Calculations with PBE in VASP gave the net spin moment per atom outside the frozen 4f shells, formation energy and volume per atom of 6 crystals of four elements, which are collected in the table.

| crystal | net moment per atom, without frozen 4f (μB) | formation energy (eV/atom) | volume per atom (Å³) |
|---|---|---|---|
| LiLa2TmNi3 (Cmcm) | 0.00 | -0.275 | 20.73 |
| Tb2Zn3Fe2Sb (Cmcm) | 0.00 | -0.262 | 19.06 |
| HoCo8NiSi2 (I4_1/amd) | 0.68 | -0.341 | 12.10 |
| SmMn4Cu5Si4 (I4/mcm) | 0.58 | -0.249 | 13.60 |
| Pr6Co16SiGe6 (Fm-3m) | 0.26 | -0.295 | 15.31 |
| RbNdFe4As4 (P4/mmm) | 0.00 | -0.444 | 19.49 |

The volume per atom ranges from 12.10 Å³ for HoCo8NiSi2 to 20.73 Å³ for LiLa2TmNi3. A larger net spin moment per atom outside the frozen 4f shells mostly goes together with a smaller volume per atom in this table. For the 3 entries that contain silicon, the mean volume per atom comes to 13.67 Å³. The rest of the table averages 19.76 Å³.

With PBE, calculated volumes are usually a little too large, and the densities correspondingly a little too small.